# Table of band gaps: crystals that contain tellurium

Calculated values of band gaps follow for 8 crystals that contain tellurium. Method: PBE+SOC. Program: VASP 6.6.1. Relaxation of the structures was done first, with PBEsol. The mean atomic mass comes from the formula, not from the calculations.

```
crystal,mean atomic mass (u),band gap (eV)
BeTe (zinc blende),68.31,1.65
MgZnTe2 (P-4m2),86.22,1.37
ZrTeO4 (Cmmm),47.14,1.17
TiTeO4 (Cmmm),39.91,0.76
ZnCdTe2 (P-4m2),108.25,0.69
ZnCdTe2 (P3m1),108.25,0.56
HgTe (P3_121),164.09,0.25
ZnPbTe2 (P-4m2),131.94,0.00
```

On the whole, the band gap is smaller where the mean atomic mass is higher. BeTe and TiTeO4 are an exception. The mean atomic mass of BeTe, 68.31 u, exceeds that of TiTeO4, 39.91 u, yet the band gap of BeTe is larger: 1.65 eV against 0.76 eV. At the top of the range in band gap stands BeTe, with 1.65 eV. At the bottom stands ZnPbTe2, with 0.00 eV.